Outward shift of the neighbours, maximum shift of a host atom, density of states near the Fermi level and defect formation energy for a set of point defects in crystals that contain nitrogen

The table below lists the outward shift of the neighbours, maximum shift of a host atom, density of states near the Fermi level and defect formation energy of 9 point defects in crystals that contain nitrogen, calculated with r2SCAN in VASP.

```
crystal,crystal structure,defect,mean outward shift of neighbours (Å),max. shift of a host atom (Å),DOS within 0.4 eV of the Fermi level (states/eV per atom),defect formation energy (eV)
MgHg2N2,P-3m1,"N vacancy, cell of 34 atoms",0.001,0.2,0.336,-3.110
Nb3CN2,Immm,"C-on-N antisite, cell of 30 atoms",-0.077,0.1,0.373,0.866
Zr3HfC3N,R3m,"C vacancy (site 2 of 3), cell of 31 atoms",0.074,0.1,0.212,1.996
Hf2CN,P-3m1,"C-on-N antisite, cell of 36 atoms",-0.006,0.0,0.270,2.147
Hf3CN2,P2_1/m,"C vacancy, cell of 23 atoms",0.053,0.1,0.259,2.572
TaW2CN2,P3m1,"N vacancy (next to 3 Ta and 3 W), cell of 23 atoms",-0.011,0.1,0.283,2.835
Zr3CN2,I4/mmm,"Zr vacancy (next to 1 C and 5 N), cell of 29 atoms",0.140,0.1,0.216,3.782
HfTi2CN2,Imm2,"Hf vacancy, cell of 29 atoms",0.068,0.1,0.274,4.738
Al3GaSbN3,–,"Al vacancy (site 3 of 3), sheet, cell of 31 atoms",0.199,0.6,0.269,7.772
```

Density of states near the Fermi level and outward shift of the neighbours run roughly against each other: the crystals with a higher density of states near the Fermi level mostly have a smaller outward shift of the neighbours. An exception is found for the Al vacancy in Al3GaSbN3 and the C vacancy in Zr3HfC3N: the Al vacancy in Al3GaSbN3 has the higher density of states near the Fermi level of the two (0.269 states/eV per atom against 0.212 states/eV per atom), yet its outward shift of the neighbours is larger (0.199 Å against 0.074 Å).

Neutral defects are assumed throughout, and atoms added or removed are exchanged with the pure elements.